### Table of net spin moment per atom, degree of spin polarisation near the Fermi level and density of states near the Fermi level, crystals that contain manganese

Calculated values of net spin moment per atom, degree of spin polarisation near the Fermi level and density of states near the Fermi level follow for 14 crystals that contain manganese. Method: r2SCAN+rVV10. Program: VASP. Before these calculations, the structures were relaxed with PBE. Unlike the other columns, mean atomic mass is not a calculated value. It is set by the formula.

```
crystal               net moment per atom (μB)  degree of spin polarisation (%)  DOS within 0.2 eV of the Fermi level (states/eV per atom)  mean atomic mass (u)
Mn2ZnNi (P4/mmm)                          2.12                             36.6                                                       0.49                 58.49
MnPb (P2_13)                              1.94                             38.0                                                       0.52                131.07
MnFe (CsCl type)                          1.53                             87.8                                                       0.84                 55.39
MnAl (P4/mmm)                             1.30                             47.8                                                       0.51                 40.96
Mn2FeSnO6 (R3)                            1.29                             30.3                                                       0.65                 38.04
MnZnNi2 (Pmmm)                            1.18                              0.7                                                       0.36                 59.43
MnPt3 (Cu3Au type)                        1.16                             20.4                                                       0.72                160.04
Mn2Bi2Se2O3 (I4/mmm)                      1.11                             31.0                                                       0.09                 81.53
MnSi (P2_13)                              1.00                             31.2                                                       0.31                 41.51
MnBiO3 (R3m)                              0.80                            100.0                                                       0.12                 62.38
Mn2Al2GaSi (P4mm)                         0.68                             14.4                                                       0.33                 43.61
Mg7Mn (Fm-3m)                             0.53                             27.6                                                       0.56                 28.13
Li4MnCuO4 (P2/m)                          0.40                            100.0                                                       0.27                 21.02
MnRuP2 (Pmc2_1)                           0.27                             53.0                                                       0.33                 54.49
```

The degree of spin polarisation near the Fermi level does not follow the density of states near the Fermi level in any clear way in this set. For crystals that contain oxygen (4 of them), the average degree of spin polarisation near the Fermi level is 65.3 %. For the others it is 35.8 %.